### Mean nearest-neighbour distance, density of states near the Fermi level and work function for films with (111) faces

Calculated mean nearest-neighbour distance, density of states near the Fermi level and work function for 9 films with (111) faces are given in the table. The calculations used PBE as implemented in VASP.

| crystal | crystal structure | film | mean nearest-neighbour distance (Å) | DOS within 0.2 eV of the Fermi level (states/eV per atom) | work function (eV) |
|---|---|---|---|---|---|
| Ni3Si(111) | Cu3Au type | 6.1 Å | 2.4529 | 1.03 | 4.9 |
| Ni(111) | fcc | 10.2 Å | 2.4697 | 1.80 | 5.0 |
| Ni3Pt(111) | Cu3Au type | 4.2 Å | 2.5147 | 1.82 | 5.2 |
| Nb2Rh3Ir3(111) | – | 9 Å, Rh at the surface | 2.6384 | 0.90 | 4.9 |
| Ir(111) | fcc | 11.2 Å | 2.7063 | 1.17 | 5.5 |
| Ti2Ta(111) | – | 14 Å, Ta at the surface | 2.8843 | 1.65 | 5.0 |
| AgAuBi(111) | – | 8 Å, Ag at the surface | 2.9209 | 0.47 | 4.6 |
| AuBiSb(111) | – | 8 Å, Sb at the surface | 3.0108 | 0.53 | 4.5 |
| LaBi3(111) | Cu3Au type | 8.7 Å | 3.4097 | 0.55 | 3.8 |

The work function and the density of states near the Fermi level broadly rise together. Crystals with a larger work function mostly also have a higher density of states near the Fermi level. Compare Ir(111) with Ni(111). The work function is 5.5 eV for Ir(111) and 5.0 eV for Ni(111), so it is larger for Ir(111), yet the density of states near the Fermi level of Ir(111), 1.17 states/eV per atom, is lower than the 1.80 states/eV per atom of Ni(111).

At the upper end of the density of states near the Fermi level values is Ni3Pt(111) with 1.82 states/eV per atom. At the lower end is AgAuBi(111) with 0.47 states/eV per atom. Averaged over the 3 crystals that contain bismuth, the density of states near the Fermi level is 0.52 states/eV per atom. For the rest of the table the mean is 1.40 states/eV per atom.